Density, formation energy, mean nearest-neighbour distance and bulk modulus of crystals that contain indium

Here are the density, formation energy, mean nearest-neighbour distance and bulk modulus of 6 crystals that contain indium, as obtained from PBE calculations with VASP.

\begin{tabular}{lrrrrr}
\hline
crystal & structure & density (g/cm³) & formation energy (eV/atom) & mean nearest-neighbour distance (Å) & bulk modulus (GPa) \\
\hline
AlGa2InO6 & P-3m1 & 5.664 & -1.957 & 1.98 & 180 \\
AlGaInAs3 & Cm & 4.730 & -0.330 & 2.51 & 58 \\
AlIn2SbAs2 & Imm2 & 4.925 & -0.222 & 2.64 & 50 \\
GaInSb2 & Pmn2\_1 & 5.358 & -0.131 & 2.73 & 40 \\
GaIn3Bi2As2 & P-4m2 & 6.158 & -0.088 & 2.74 & 40 \\
ScInAg2 & Heusler & 7.924 & -0.313 & 2.95 & 84 \\
\hline
\end{tabular}

AlGaInAs3 sits at the low end with a density of 4.730 g/cm³, and ScInAg2 at the high end with 7.924 g/cm³. There is a tendency for the density to be higher where the mean nearest-neighbour distance is larger. AlIn2SbAs2 has a larger mean nearest-neighbour distance than AlGa2InO6 (2.64 Å vs. 1.98 Å), yet the density of AlIn2SbAs2 is lower: 4.925 g/cm³ vs. 5.664 g/cm³. For the 3 crystals that contain aluminium, the mean density comes to 5.106 g/cm³, compared with 6.480 g/cm³ for all other entries.